Mean nearest-neighbour distance and shear modulus for a set of crystals of space group I4/mmm that contain palladium

For 12 crystals of space group I4/mmm that contain palladium, the mean nearest-neighbour distance and shear modulus were calculated with LAMMPS at the EAM level and are given in the table.

| crystal | mean nearest-neighbour distance (Å) | shear modulus (GPa) |
|---|---|---|
| Ag5Pd3 | 2.819 | 38.6 |
| Au3Pd5 | 2.800 | 39.2 |
| AgPd3 | 2.778 | 42.7 |
| AlPd7 | 2.750 | 45.0 |
| Pd2Pt3 | 2.748 | 62.9 |
| Pd5Pt3 | 2.743 | 63.0 |
| Fe2NiPd5 | 2.678 | 55.8 |
| Fe3Pd4Pt | 2.661 | 61.6 |
| Ni3Pd | 2.571 | 59.7 |
| Fe2Ni5Pd | 2.548 | 61.5 |
| Fe3Pd2 | 2.507 | 47.8 |
| Fe4Pd | 2.489 | 69.6 |

Of all crystals in the table, Fe4Pd has the highest shear modulus, at 69.6 GPa. Ag5Pd3 has the lowest, at 38.6 GPa. Crystals with a larger mean nearest-neighbour distance mostly have a lower shear modulus. The trend is broken by Pd2Pt3 and Fe3Pd2. With 2.748 Å, Pd2Pt3 has a larger mean nearest-neighbour distance than Fe3Pd2 with 2.507 Å, but the shear modulus of Pd2Pt3 (62.9 GPa) is higher than that of Fe3Pd2 (47.8 GPa). Pd5Pt3 and Ni3Pd also deviate from the trend: Pd5Pt3 has the larger mean nearest-neighbour distance (2.743 Å against 2.571 Å), but its shear modulus is higher (63.0 GPa against 59.7 GPa). Averaged over the 3 crystals that contain platinum, the shear modulus is 62.5 GPa, compared with 51.1 GPa for the remaining crystals.